**Computed band gap, volume per atom and density of crystals that contain oxygen**

For 18 crystals that contain oxygen, the band gap, volume per atom and density given below were calculated with PBEsol using Quantum ESPRESSO 7.5. Mean atomic masses in the table follow from the formulas and are not outputs of the calculations.

```
crystal	band gap (eV)	volume per atom (Å³)	mean atomic mass (u)	density (g/cm³)
BiPO4 (Cmcm)	3.78	13.278	50.66	6.34
BaSrHf2O6 (Fm-3m)	3.71	14.136	67.79	7.96
ZrO2 (rutile)	3.59	12.715	41.07	5.36
Na2WSnO6 (R-3)	2.88	11.716	44.45	6.30
CdHgW2O8 (P2)	2.25	12.770	67.39	8.76
Bi2O3 (Pccn)	2.20	17.474	93.19	8.86
Sr2SO (P4/mmm)	2.10	22.298	55.82	4.16
Ca3Ti2SnO9 (P4/mmm)	1.79	11.917	31.91	4.45
CrMoO6 (Amm2)	1.49	13.754	30.49	3.68
HfHgO3 (R-3c)	1.40	12.937	85.42	10.96
Li2NbSbO6 (P4/mmm)	1.18	11.994	32.45	4.49
Mn3ZnO7 (R-3)	0.93	10.580	31.11	4.88
Co3O4 (Fd-3m)	0.15	9.083	34.40	6.29
YFeO3 (P6_3/mmc)	0.00	12.197	38.55	5.25
Sr2TiVO6 (P4/mmm)	0.00	11.457	37.00	5.36
Li7ZrO6 (R3)	0.00	9.627	16.84	2.91
Sr2MnCoO6 (P4/mmm)	0.00	10.811	38.51	5.92
Ti3WO8 (P2/m)	0.00	10.565	37.95	5.97
```

On the whole, the band gap increases with the volume per atom, though the trend admits exceptions. One departure from the trend concerns HfHgO3 and Na2WSnO6. The volume per atom is 12.937 Å³ for HfHgO3 and 11.716 Å³ for Na2WSnO6, while the band gap is 1.40 eV and 2.88 eV respectively, so the band gap of HfHgO3 is smaller. Whether all of these crystals can be prepared is not shown by such calculations, and several exist only in theory.